### Crystals of three elements compared by band gaps

Take 11 crystals of three elements. Their band gaps were worked out with r2SCAN in VASP 6.6.1, and that is what the table shows. The geometries used here come from an earlier relaxation with rev-vdW-DF2. We didn't calculate the mean atomic mass. You can read it off the chemical formula.

```
crystal,band gap (eV),mean atomic mass (u)
AlB2N3 (P6_3/mmc),2.9,15.10
CaPb2I6 (P3m1),2.8,135.10
ZrSnCl6 (P-31m),2.6,52.83
CdPb2I6 (P3m1),2.3,143.13
ZnSn3O4 (Cm),1.3,60.69
MgSnO2 (Amm2),0.9,43.75
NbW3Te8 (Pmm2),0.0,138.77
MnGa2S4 (R3m),0.0,46.09
GeSn2C (P-6m2),0.0,80.52
B2SbN (P3m1),0.0,39.35
Sn5Te4Se6 (P3m1),0.0,105.19
```

In this table the band gap and the mean atomic mass don't show any clear relation to each other.